Calculated volume per atom, maximum atomic spin moment and formation energy of crystals of space group Imma

Calculated values of volume per atom, maximum atomic spin moment and formation energy are reported here for 7 crystals of space group Imma. They were obtained with VASP 6.6.1 at the PBE+U level.

```
crystal    volume per atom (Å³)  max. spin moment of an atom (μB)  formation energy (eV/atom)
Li2NiF4                   10.50                              1.83                      −2.841
Li2VNiF7                  12.07                              1.89                      −2.910
NaCdNi2F7                 12.68                              1.84                      −2.515
Na2VNiF7                  13.17                              1.88                      −2.942
VCoAg2F7                  14.20                              2.79                      −2.271
K2VNiF7                   15.05                              1.91                      −2.984
KMgVF6                    15.81                              1.90                      −3.428
```

The values of volume per atom span the interval between 10.50 Å³, for Li2NiF4, and 15.81 Å³, for KMgVF6. In most cases, a crystal whose volume per atom is larger also has a maximum atomic spin moment that is larger.

A comparison of KMgVF6 and VCoAg2F7 runs against this tendency. KMgVF6 has the larger volume per atom of the two (15.81 Å³ against 14.20 Å³), while its maximum atomic spin moment (1.90 μB) is smaller than that of VCoAg2F7 (2.79 μB). The values Li2VNiF7 12.07 Å³, Na2VNiF7 13.17 Å³, K2VNiF7 15.05 Å³ show a monotonic increase in the volume per atom as the varying element descends its group.